For 8 films with (110) faces, the density of states near the Fermi level and net spin moment per atom were calculated with r2SCAN+rVV10 using VASP 6.6.1, and the results are given in the following table. Prior to these calculations, PBEsol had been used to relax the crystal structures.

\begin{tabular}{lrrrr}
\hline
crystal & crystal structure & film & DOS within 0.2 eV of the Fermi level (states/eV per atom) & net moment per atom (μB) \\
\hline
FeNi(110) & P4/mmm & 5.2 Å & 0.877 & 1.83 \\
MnCdCoSi(110) & P4mm & 5.8 Å & 0.617 & 1.06 \\
AlCoCuW(110) & P4mm & 7.9 Å & 0.576 & 0.29 \\
GdC2(110) & I4/mmm & 10.4 Å & 0.296 & 2.34 \\
MnNi2Sb(110) & Heusler & 6.3 Å & 0.689 & 1.17 \\
MnFeNi(110) & I4mm & 8.6 Å & 0.676 & 2.42 \\
CoNiSi2(110) & Pmm2 & 8.6 Å & 0.466 & 0.12 \\
TiNi2W(110) & P4/mmm & 7.5 Å & 0.966 & 0.19 \\
\hline
\end{tabular}

The net spin moment per atom ranged from 0.12 μB for CoNiSi2(110) to 2.42 μB for MnFeNi(110). The values did not reveal any clear connection between the net spin moment per atom and the density of states near the Fermi level.